Calculated with PBE in VASP, the volume per atom and net spin moment per atom of 10 crystals of space group Pm that contain boron are collected in the table below.

| crystal | volume per atom (Å³) | net moment per atom (μB) |
|---|---|---|
| FeCo3B4 | 7.79 | 0.12 |
| Fe2CoNiB4 | 7.89 | 0.17 |
| MnCoNi2B4 | 8.00 | 0.09 |
| MnFe2CoB4 | 8.01 | 0.55 |
| TiFe3B4 | 8.70 | 0.62 |
| TaMn3B4 | 9.06 | 0.22 |
| Fe9Rh3B4 | 10.45 | 1.30 |
| NdFe3B4 | 10.49 | 0.77 |
| Fe9Ir3B4 | 10.51 | 1.27 |
| Cr12B3As2P4 | 11.67 | 0.40 |

Of all entries, Cr12B3As2P4 reaches the largest volume per atom (11.67 Å³) and FeCo3B4 the smallest (7.79 Å³). Crystals with a larger volume per atom mostly have a larger net spin moment per atom as well. Cr12B3As2P4 and Fe9Rh3B4 run against this tendency: Cr12B3As2P4 has the larger volume per atom (11.67 Å³ against 10.45 Å³), yet its net spin moment per atom is smaller, 0.40 μB against 1.30 μB. The 4 crystals that contain cobalt have a mean volume per atom of 7.92 Å³, the others one of 10.15 Å³. Fe9Rh3B4 and NdFe3B4 have nearly the same volume per atom, 10.45 Å³ and 10.49 Å³, but clearly different net spin moments per atom: 1.30 μB and 0.77 μB. Volumes from PBE tend to be slightly above measured values, which makes densities slightly too low.